# Table of substitution energy and change in volume per atom for indium-doped crystals

This table covers 9 indium-doped crystals. Their substitution energy and change in volume per atom were obtained from calculations with PBEsol in VASP 6.6.1.

| crystal | crystal structure | defect | substitution energy (eV) | change in volume (%) |
|---|---|---|---|---|
| MgZnCd2O4 | P3m1 | In-doped, cell of 32 atoms | -1.0 | 0.277 |
| Ti2AlN | P6_3/mmc | In-doped, cell of 32 atoms | 0.4 | 1.091 |
| Al7CuRu8 | I4/mmm | In-doped, cell of 32 atoms | 2.0 | 1.597 |
| ZrBeSi | P6_3/mmc | In-doped, cell of 24 atoms | 2.2 | 2.782 |
| Mg16ScAl12 | I-43m | In-doped, cell of 29 atoms | 0.1 | 0.685 |
| ZnS | zinc blende | In-doped, cell of 32 atoms | 1.9 | 2.854 |
| Mo | bcc | In-doped, cell of 32 atoms | 0.9 | 0.812 |
| MoPb2 | P6_422 | In-doped, cell of 27 atoms | -0.7 | -0.886 |
| Al6GaSbP6 | R3m | In-doped, cell of 42 atoms | 0.7 | 0.772 |

In most pairs of crystals, the one whose substitution energy is higher also has the larger change in volume per atom. Take In-doped Al7CuRu8 and In-doped ZnS. The substitution energy of In-doped Al7CuRu8 is higher, 2.0 eV against 1.9 eV, but its change in volume per atom, 1.597 %, is smaller than that of In-doped ZnS, 2.854 %.

Each defect is neutral, and its energy is calculated for atoms exchanged with the pure elements.